The change in volume per atom and distance to the site's neighbours given here for 15 point defects in crystals that contain mercury are calculated values, obtained with LDA in VASP.

| crystal | crystal structure | defect | change in volume (%) | mean distance to neighbours (Å) |
|---|---|---|---|---|
| CdHg2Te3 | C222 | In-doped, cell of 24 atoms | 1.27 | 2.83 |
| Li4HgRh2Si | R3m | In-doped, cell of 32 atoms | 2.85 | 2.66 |
| MgHgS2 | R3m | Li-doped, cell of 28 atoms | -1.31 | 2.38 |
| Hg2TeS | R3m | Li-doped, cell of 28 atoms | -2.03 | 2.57 |
| HgCdTe2 | P3m1 | Al-doped, cell of 36 atoms | -0.30 | 2.64 |
| Hg3Te2Se | P3m1 | I-doped, cell of 24 atoms | 3.30 | 3.06 |
| ZnHg3Te4 | P-4m2 | 8.33% Cu | -2.55 | 2.52 |
| ZnHgTeSe | R3m | 25% Au | -2.64 | 2.62 |
| CdHgS2 | Cm | 16.7% Cl | 4.67 | 2.77 |
| HgZnTe2 | R3m | Sb-doped, cell of 28 atoms | 3.00 | 2.96 |
| Cd3HgTe2Se2 | Pmm2 | 12.5% As, −1% biaxial strain in the (001) plane | -0.99 | 2.55 |
| LiHg3 | P6_3/mmc | Ni-doped, cell of 24 atoms | -1.89 | 2.96 |
| Zn3CdHg2Te6 | P3m1 | Al-doped, cell of 36 atoms | 1.02 | 2.69 |
| HgPbTeS | R3m | Zn-doped, cell of 32 atoms | -1.37 | 2.62 |
| Hg4TeSe2S | Amm2 | 6.25% Cu | -2.51 | 2.41 |

With 3.06 Å, the distance to the site's neighbours of I-doped Hg3Te2Se is the largest in the table. That of Li-doped MgHgS2, 2.38 Å, is the smallest. In most cases, the change in volume per atom is larger where the distance to the site's neighbours is larger.

One departure is seen for ZnHgTeSe with 25% Au, whose distance to the site's neighbours of 2.62 Å is larger than the 2.38 Å of Li-doped MgHgS2, while its change in volume per atom of -2.64 % is smaller than the -1.31 % of Li-doped MgHgS2. In-doped Li4HgRh2Si and Al-doped HgCdTe2 have nearly the same distance to the site's neighbours (2.66 Å and 2.64 Å), but clearly different values of change in volume per atom (2.85 % and -0.30 %). Averaged over the 5 crystals that contain sulfur, the distance to the site's neighbours is 2.55 Å, compared with 2.75 Å for the rest of the table.